**Films with (001) faces that contain gold compared by mean nearest-neighbour distance and surface energy**

For 12 films with (001) faces that contain gold we calculated the mean nearest-neighbour distance and surface energy with PET-OMAD-S, using UPET 0.3.1. The results are collected in the table below.

```
crystal        crystal structure    film  mean nearest-neighbour distance (Å)  surface energy (J/m²)
In2AuSb2(001)               P2/c   5.7 Å                                2.729                   0.35
Y5AuTe4(001)                I4/m   6.1 Å                                2.928                   0.50
AuSn2(001)                  Pbca  11.8 Å                                2.700                   0.61
InAu3(001)                  Pmmn  10.2 Å                                2.787                   0.65
Cu2AuSn(001)                Cmcm   4.4 Å                                2.607                   0.92
GaAu(001)                   Pnma  12.7 Å                                2.591                   0.96
CuAu4(001)                  C2/m  17.5 Å                                2.665                   1.00
Au(001)                      fcc   4.1 Å                                2.843                   1.24
BeAu(001)                  P2_13   9.3 Å                                2.382                   1.30
ScAu2(001)                I4/mmm  13.2 Å                                2.852                   1.56
Hf2Au(001)                I4/mmm  17.3 Å                                2.916                   2.55
Ta8Au(001)                I4/mmm   5.1 Å                                2.717                   2.70
```

Knowing the mean nearest-neighbour distance of a crystal in this set does not tell you much about its surface energy.